Here are the volume per atom, elastic constant C13, elastic constant C44 and density for 7 crystals of space group P6_3/mmc. All values were calculated with PBE+D3(BJ), using CP2K.

| crystal | volume per atom (Å³) | C13 (GPa) | C44 (GPa) | density (g/cm³) |
|---|---|---|---|---|
| Na2InSn | 28.486 | 8 | 9 | 4.07 |
| SrAgAs | 24.435 | 24 | 31 | 6.13 |
| AlInSe3 | 24.347 | 35 | 32 | 5.17 |
| CaAgAs | 21.733 | 27 | 30 | 5.68 |
| AlInS3 | 20.533 | 47 | 45 | 3.85 |
| Li3Ag | 15.556 | 16 | 15 | 3.43 |
| GaInO3 | 11.955 | 123 | 88 | 6.46 |

Crystals with a higher elastic constant C13 mostly have a higher elastic constant C44 as well. CaAgAs and SrAgAs go against this. The elastic constant C13 of CaAgAs is higher (27 GPa against 24 GPa), but its elastic constant C44 is lower than that of SrAgAs (30 GPa against 31 GPa). Of all the crystals here, GaInO3 has the highest elastic constant C13 (123 GPa), while Na2InSn has the lowest (8 GPa).